For 10 crystals of space group I-42m, the band gaps were calculated with RPBE in GPAW 26.7.0 and are given in the table. Relaxation of the crystal structures had been carried out with PBEsol in advance. The mean atomic mass is not a calculated result but follows from the formula.

| crystal | mean atomic mass (u) | band gap (eV) |
|---|---|---|
| ScZr2AgO6 | 43 | 2.06 |
| RbLaSn2O6 | 56 | 1.68 |
| CsLaSn2O6 | 61 | 1.18 |
| ScZr2CuO6 | 39 | 0.76 |
| AgIO4 | 50 | 0.17 |
| ZnAu2SnTe4 | 136 | 0.00 |
| ZnAu2SnS4 | 88 | 0.00 |
| ZnAu2SnSe4 | 112 | 0.00 |
| MnCu2SnS4 | 54 | 0.00 |
| MnCu2SnSe4 | 77 | 0.00 |

- Crystals with a higher mean atomic mass tend to have a smaller band gap.
- This does not hold for RbLaSn2O6 and ScZr2CuO6. The mean atomic mass of RbLaSn2O6 is higher, 56 u against 39 u, while its band gap is larger, 1.68 eV against 0.76 eV.
- Crystals that contain oxygen, 5 in number, have a mean band gap of 1.17 eV. For the others the mean is 0.00 eV.